This table holds calculated values of the minimum optical phonon frequency, bulk modulus, density and mean nearest-neighbour distance for 9 crystals that contain sulfur, obtained with PET-OMat-S in UPET.

```
crystal     structure  min. optical phonon at Γ (cm⁻¹)  bulk modulus (GPa)  density (g/cm³)  mean nearest-neighbour distance (Å)
MnRhS4         P2_1/c                            165.6              157.24              5.5                               2.2625
Zn2SeS            R3m                             61.4               61.43              4.6                               2.3909
MgSnPbS3         P3m1                             49.4               57.84              5.3                               2.8008
Mg2Zn2SeS3       P3m1                             44.1               57.71              3.3                               2.4077
ZnCu2PbS4      Pmn2_1                             40.5               63.12              5.2                               2.3512
Zn3CdTe3S          Pm                             33.4               44.19              5.3                               2.5653
Cd6Te3SeS2       P31m                             31.1               40.54              5.2                               2.6669
MgHg3S4            Pm                             25.8               50.75              6.0                               2.5355
PdReS4           Imma                           -113.7               38.44              5.8                               2.3871
```

The bulk modulus and the minimum optical phonon frequency largely go together: a higher bulk modulus usually comes with a higher minimum optical phonon frequency. An exception is ZnCu2PbS4: its bulk modulus of 63.12 GPa is higher than that of MgSnPbS3 (57.84 GPa), while its minimum optical phonon frequency of 40.5 cm⁻¹ is lower than that of MgSnPbS3 (49.4 cm⁻¹). The bulk modulus ranges from 38.44 GPa for PdReS4 to 157.24 GPa for MnRhS4. A negative value in this table stands for an imaginary frequency, and it indicates that the structure does not remain stable in this form.